Calculated change in volume per atom and substitution energy of point defects in crystals that contain carbon

This table gathers calculated values of the change in volume per atom and substitution energy for 7 point defects in crystals that contain carbon. All of them come from PET-OMat-S calculations run in UPET.

\begin{tabular}{lrrrr}
\hline
crystal & crystal structure & defect & change in volume (\%) & substitution energy (eV) \\
\hline
CuCSN & R3m & Mn-doped, cell of 32 atoms & 1.728 & -0.008 \\
GeSiC2 & P-4m2 & Sb-doped, cell of 32 atoms & 1.719 & 2.046 \\
Si9GeC4 & Cm & As-doped, cell of 28 atoms & 0.851 & 0.666 \\
Zr3HfC4 & Cmmm & Y-doped, −2.4\% biaxial strain in the (110) plane, cell of 32 atoms & 0.797 & 2.281 \\
Si4Ge3C & P-43m & Al-doped, cell of 32 atoms & 0.566 & -0.154 \\
HfMoC & P31m & N-doped, cell of 27 atoms & -0.384 & -1.413 \\
TiTaC2 & Pmmn & V-doped, cell of 32 atoms & -0.588 & 1.203 \\
\hline
\end{tabular}

Among all entries, Y-doped Zr3HfC4 shows the highest substitution energy and N-doped HfMoC the lowest substitution energy, with values of 2.281 eV and −1.413 eV respectively. Within this set of crystals, the substitution energy does not depend on the change in volume per atom in any evident manner. The crystals Mn-doped CuCSN and Sb-doped GeSiC2 have nearly the same change in volume per atom (1.728 % and 1.719 %) but clearly different values of substitution energy, −0.008 eV and 2.046 eV respectively. Here the defects carry no charge, and their energies are stated relative to exchanging atoms with the pure elements.